The table lists change in volume per atom and distance to the site's neighbours for 12 point defects in crystals that contain carbon. All values were calculated with r2SCAN in the unnamed plane-wave code.

| crystal | crystal structure | defect | change in volume (%) | mean distance to neighbours (Å) |
|---|---|---|---|---|
| NbC | rock salt | Cr-doped, cell of 32 atoms | -0.863 | 2.19 |
| HfNb3C2N2 | P-6m2 | B-doped, cell of 32 atoms | 1.005 | 2.27 |
| Zr6CN3 | R3 | O-doped, cell of 40 atoms | -0.046 | 2.32 |
| GeC | Imm2 | Al-doped, cell of 30 atoms | -0.418 | 1.97 |
| NbSiC2 | P3m1 | Sc-doped, cell of 32 atoms | 0.615 | 2.14 |
| SiC | R-3m | 12.5% Ga | 1.670 | 2.01 |
| Si4Ge3Sn4C5 | Pm | B-doped, cell of 32 atoms | 0.488 | 2.15 |
| B4C | R-3m | Ga-doped, cell of 60 atoms | 1.369 | 1.82 |
| TaNbC2 | C2/m | 12.5% Mo | -0.394 | 2.25 |
| TiTaC | Imma | V-doped, cell of 24 atoms | -1.323 | 2.07 |
| Zr5C3N2 | R-3m | Mo-doped, cell of 30 atoms | -1.292 | 2.30 |
| Si7GeC8 | R3m | 4.17% N | -0.371 | 1.94 |

SiC with 12.5% Ga has the largest change in volume per atom in the table, 1.670 %. V-doped TiTaC has the smallest, -1.323 %. Across these crystals, change in volume per atom does not follow distance to the site's neighbours in any clear way.